Below are calculated values for 9 crystals that contain copper. The table gives the volume per atom and density, computed with BLYP in VASP 6.6.1. Unlike the other columns, the mean atomic mass was not calculated. It is taken from the formula.

```
crystal,volume per atom (Å³),mean atomic mass (u),density (g/cm³)
CuO (C2/c),11.70,39.77,5.64
CuO (I4/mmm),9.99,39.77,6.61
Cu2O (Pn-3m),13.98,47.70,5.67
CuO (P4_2/mmc),11.71,39.77,5.64
CuPt (P4/nmm),14.77,129.31,14.54
CuO (wurtzite),12.05,39.77,5.48
NbCu (rock salt),17.63,78.23,7.37
Cu3Au (Cu3Au type),14.50,96.90,11.10
CuF2 (CdI2 type),14.68,33.85,3.83
```

Of all crystals in the table, CuPt has the highest density and CuF2 the lowest. In general, a higher density goes with a higher mean atomic mass. Compare CuO (I4/mmm) with Cu2O. The density is 6.61 g/cm³ for CuO (I4/mmm) and 5.67 g/cm³ for Cu2O. The mean atomic mass is 39.77 u for CuO (I4/mmm) and 47.70 u for Cu2O, so it is lower for the crystal with the higher density. Cu2O is less dense than CuO (I4/mmm), although its atoms are heavier. They take up more room. The volume per atom is 13.98 Å³ for Cu2O and 9.99 Å³ for CuO (I4/mmm). The mean density is 5.81 g/cm³ for the 5 crystals that contain oxygen, and 9.21 g/cm³ for the others.